### Data for crystals that contain antimony: band gaps

Calculations with HSEsol in VASP 6.6.1 were performed for 15 crystals that contain antimony, and the resulting band gaps are collected in the table below. The structures used here were obtained beforehand by relaxation with PBEsol. The values of the mean atomic mass follow directly from the chemical formula and are not calculated results.

| crystal | structure | band gap (eV) | mean atomic mass (u) |
|---|---|---|---|
| Cu2BiSbS4 | Pmn2_1 | 1.351 | 73 |
| MnSb | NiAs type | 0.000 | 88 |
| Ge2Sb2Te5 | Cm | 0.000 | 114 |
| AlGa2SbAs2 | P3m1 | 0.407 | 73 |
| Al6InSb5As2 | Imm2 | 1.385 | 74 |
| SrAuSb | P6_3/mmc | 0.000 | 135 |
| NaLi2Sb | Heusler | 1.270 | 40 |
| Al2GaSbN4 | Pm | 0.577 | 38 |
| Mg6Sb3As | R-3m | 0.708 | 59 |
| AlSb | I-4m2 | 0.000 | 74 |
| Li2NbSbO6 | P4/mmm | 2.590 | 32 |
| InSb | R-3m | 0.000 | 118 |
| AlGa3SbP3 | R3m | 1.094 | 56 |
| AlGaSbAs | P3m1 | 0.333 | 73 |
| K2TiSb2S6 | P-3 | 1.394 | 51 |

A larger band gap tends to go with a lower mean atomic mass in this table. This does not hold for Al6InSb5As2 and Al2GaSbN4. The band gap of Al6InSb5As2 is larger (1.385 eV against 0.577 eV), but its mean atomic mass is higher (74 u against 38 u).

No statement on whether all of these crystals can be made follows from calculations of this kind, and some of them exist only on paper.